### Antimony-doped crystals and their calculated distance to the site's neighbours and maximum gap near the Fermi level

The table below gives distance to the site's neighbours and maximum gap near the Fermi level for 10 antimony-doped crystals. All values were obtained from PBE calculations carried out in GPAW 26.7.0.

```
crystal	crystal structure	defect	mean distance to neighbours (Å)	max. gap near the Fermi level (eV)
Si2GeC	I-42d	Sb-doped, cell of 32 atoms	2.542	0.2
Pb2SeS	R-3m	Sb-doped, cell of 28 atoms	3.104	0.3
Na2LiSc3S6	P2/m	Sb-doped, cell of 24 atoms	2.765	0.4
Si5Ge	P2/m	Sb-doped, cell of 24 atoms	2.586	0.5
SiPbC2	R3m	Sb-doped, −1% biaxial strain in the (0001) plane, cell of 28 atoms	2.129	0.6
Ba2NaLiAs2	P-62m	Sb-doped, cell of 36 atoms	3.416	0.7
ZnCdTe2	R3m	Sb-doped, cell of 28 atoms	3.041	1.0
SiC	zinc blende	Sb-doped, cell of 32 atoms	2.087	1.3
K2Te	antifluorite	Sb-doped, cell of 24 atoms	3.609	1.3
SiGeO4	I-4	Sb-doped, cell of 30 atoms	1.996	2.4
```

Within this table, the distance to the site's neighbours and the maximum gap near the Fermi level show no clear relation. Of all entries, Sb-doped SiGeO4 shows the largest maximum gap near the Fermi level and Sb-doped Si2GeC the smallest, at 2.4 eV and 0.2 eV respectively.